## The formation energy, volume per atom and density of crystals of space group P4mm

Below are calculated values of the formation energy, volume per atom and density for 8 crystals of space group P4mm. The method is rev-vdW-DF2, and the program is VASP.

```
crystal     formation energy (eV/atom)  volume per atom (Å³)  density (g/cm³)
FeSbO3                         -1.3365                 12.77            5.869
CuPbO2                         -0.9055                 14.89            8.443
Zn2CdSn3O6                     -1.1758                 17.20            5.593
BeSnS2                         -0.3671                 20.59            3.867
ZnPbS2                         -0.4563                 22.68            6.164
Mn2BiCl                         0.0342                 23.11            6.365
ScInPCl                        -0.8612                 26.46            3.549
CdPbSe2                        -0.3074                 27.75            7.144
```

No clear link between the formation energy and the density can be seen here.